### Values of minimum optical phonon frequency, volume per atom and maximum zone-centre phonon frequency without LO shift in crystals that contain palladium

Calculations with PBEsol, run in the unnamed plane-wave code, provide the minimum optical phonon frequency, volume per atom and maximum zone-centre phonon frequency without LO shift of the 9 crystals that contain palladium below.

```
crystal,min. optical phonon at Γ (cm⁻¹),volume per atom (Å³),"max. phonon at Γ, no LO shift (cm⁻¹)"
Li2PdO2 (Immm),217,10.225,608
LaPd3 (Cu3Au type),102,17.884,159
PdO (P4_2/mmc),157,12.290,602
NiPdSn4 (P4/mmm),72,21.075,175
Cu3Pd3Sn2 (P-6m2),61,14.888,222
Cs2PdI6 (Fm-3m),31,38.738,201
LiPd2Ge (Heusler),130,13.418,405
In3Pd (Immm),48,22.201,198
PdPt3TeS3 (Pm),27,20.132,419
```

No crystal here exceeds Li2PdO2 in maximum zone-centre phonon frequency without LO shift (608 cm⁻¹), and none falls below LaPd3 (159 cm⁻¹). Crystals with a larger volume per atom tend to have a lower maximum zone-centre phonon frequency without LO shift, though not in every case. One exception involves Cs2PdI6 and LaPd3. The volume per atom of Cs2PdI6 (38.738 Å³) exceeds that of LaPd3 (17.884 Å³), while its maximum zone-centre phonon frequency without LO shift (201 cm⁻¹) is higher than that of LaPd3 (159 cm⁻¹).